# How films with (100) faces that contain tin compare in surface energy and work function

Here are 11 films with (100) faces that contain tin, each with its surface energy and work function. The numbers come from calculations with LDA, run in VASP.

```
crystal         crystal structure    film  surface energy (J/m²)  work function (eV)
La3Sn7(100)                  Cmmm   9.1 Å                    0.9               3.828
Ag3Sn(100)                   Pmmn   9.5 Å                    0.8               4.834
Sc2Ni2Sn(100)              P4/mbm  10.5 Å                    1.7               3.467
SnPb4Se5(100)              I4/mmm   6.4 Å                    0.6               4.332
MoSnO4(100)                  Cmmm   6.6 Å                    0.8               4.777
Ag2PdSn(100)                 Pmmn   7.0 Å                    1.1               4.888
MgSn(100)                    Pmmn   7.1 Å                    0.6               4.641
Sn(100)                  I4_1/amd  11.6 Å                    0.6               4.310
Cu3Sn(100)                   Pmmn   8.4 Å                    1.2               4.905
Si2Ge2SnC(100)               Imm2   5.6 Å                    1.3               5.006
Pd2GeSn(100)               Pmn2_1   5.4 Å                    1.3               4.615
```

In this table, the work function and the surface energy show no clear relation. The work function is largest for Si2Ge2SnC(100) (5.006 eV) and smallest for Sc2Ni2Sn(100) (3.467 eV). The work function of MgSn(100) is 4.641 eV, and that of Pd2GeSn(100) is 4.615 eV. These are nearly the same. The surface energy, 0.6 J/m² against 1.3 J/m², is clearly not.